Results for films with (100) faces that contain carbon: surface energy and mean nearest-neighbour distance

Below are 10 films with (100) faces that contain carbon. Their surface energy and mean nearest-neighbour distance come from calculations with PET-OMAD-S, run in UPET.

\begin{tabular}{lrrrr}
\hline
crystal & crystal structure & film & surface energy (J/m²) & mean nearest-neighbour distance (Å) \\
\hline
Nb2TeC(100) & Imm2 & 6.4 Å & 1.04 & 2.16 \\
Ti2SiC(100) & Imm2 & 4.4 Å & 2.34 & 2.08 \\
Ta4WC5(100) & I4/m & 14.1 Å & 2.16 & 2.13 \\
TaMoC2(100) & Imm2 & 7.4 Å & 3.19 & 2.10 \\
VWC(100) & Pmn2\_1 & 4.4 Å & 3.59 & 1.98 \\
Si3GeC2(100) & Imm2 & 7.8 Å & 1.63 & 1.95 \\
Si2CN4(100) & Aea2 & 13.8 Å & 1.26 & 1.49 \\
HfTa4C5(100) & C2/m & 18.2 Å & 3.89 & 2.16 \\
Si4GeC(100) & Imm2 & 5.4 Å & 1.28 & 2.13 \\
Si3Ge2C(100) & I-4m2 & 7.2 Å & 1.08 & 2.14 \\
\hline
\end{tabular}

For the surface energy, the two ends of the range are HfTa4C5(100) and Nb2TeC(100). HfTa4C5(100) sits at the top with 3.89 J/m², and Nb2TeC(100) sits at the bottom with 1.04 J/m². The surface energy and the mean nearest-neighbour distance show no clear relation in this table. Si2CN4(100) has a surface energy of 1.26 J/m² and Si4GeC(100) one of 1.28 J/m², so the two are nearly equal in this respect. Their mean nearest-neighbour distance tells a different story: 1.49 Å for Si2CN4(100), 2.13 Å for Si4GeC(100).